The table lists the distance to the site's neighbours and substitution energy of 13 tungsten-doped crystals, calculated with PET-OMat-S in UPET.

| crystal | crystal structure | defect | mean distance to neighbours (Å) | substitution energy (eV) |
|---|---|---|---|---|
| MoN | Amm2 | W-doped, −3% biaxial strain in the (10-10) plane, cell of 32 atoms | 2.14 | 0.41 |
| HfTi2CN2 | P-3m1 | W-doped, cell of 24 atoms | 2.20 | 2.45 |
| TaNb2N3 | P-6m2 | W-doped, cell of 24 atoms | 2.21 | 1.59 |
| ZrHfN2 | P4/mmm | W-doped, −0.8% biaxial strain in the (001) plane, cell of 32 atoms | 2.24 | 3.58 |
| CuSbS2 | Pnma | W-doped, cell of 32 atoms | 2.38 | 2.16 |
| MoS2 | – | W-doped, sheet, cell of 36 atoms | 2.41 | 0.20 |
| FeCo | CsCl type | W-doped, cell of 32 atoms | 2.51 | 0.99 |
| NbP | I4_1md | W-doped, cell of 36 atoms | 2.52 | 1.12 |
| Co | fcc | W-doped, cell of 27 atoms | 2.53 | 0.55 |
| HfTi3Si4 | Pm | W-doped, cell of 32 atoms | 2.64 | 1.60 |
| Ti3Cu | Cu3Au type | W-doped, cell of 32 atoms | 2.79 | 0.20 |
| Au | fcc | W-doped, cell of 27 atoms | 2.89 | 2.14 |
| TaCd3 | P4/mmm | W-doped, +0.5% biaxial strain in the (001) plane, cell of 32 atoms | 3.01 | 1.07 |

W-doped MoN shows the smallest distance to the site's neighbours, 2.14 Å, and W-doped TaCd3 the largest, 3.01 Å. Across these crystals, the distance to the site's neighbours does not follow the substitution energy in any clear way. Nearly equal substitution energies, 2.16 eV for W-doped CuSbS2 and 2.14 eV for W-doped Au, come with distances to the site's neighbours that differ clearly, 2.38 Å and 2.89 Å. The defects are neutral, and their energies refer to atoms exchanged with the pure elements.